The table lists the effective electron mass, density, minimum optical phonon frequency and formation energy of 7 crystals that contain oxygen, calculated with LDA in VASP.

```
crystal,electron mass (mₑ),density (g/cm³),min. optical phonon at Γ (cm⁻¹),formation energy (eV/atom)
AlInO3 (R32),0.279,6.100,155.49,-2.62
Sr2HfPbO6 (Fm-3m),0.335,7.786,-199.63,-2.88
YAlO3 (cubic perovskite),0.437,5.613,-62.63,-3.68
TaSbO5 (Pm),0.491,6.708,69.94,-2.39
SrCaO2 (R-3m),0.506,4.504,146.42,-3.23
Ba2ZrTiO6 (Amm2),0.631,6.237,95.55,-3.60
BaCaHf2O6 (Amm2),0.632,7.695,-98.42,-3.75
```

The table shows a tendency for the density to decrease as the minimum optical phonon frequency increases. Ba2ZrTiO6 departs from this tendency: its minimum optical phonon frequency is higher than that of YAlO3 (95.55 cm⁻¹ against -62.63 cm⁻¹), yet its density is higher (6.237 g/cm³ against 5.613 g/cm³). Sr2HfPbO6 marks the lower end of the minimum optical phonon frequency values with -199.63 cm⁻¹, and AlInO3 the upper end with 155.49 cm⁻¹.

In this table, a negative frequency denotes an imaginary mode. Such a mode shows that the crystal does not remain stable in the given structure.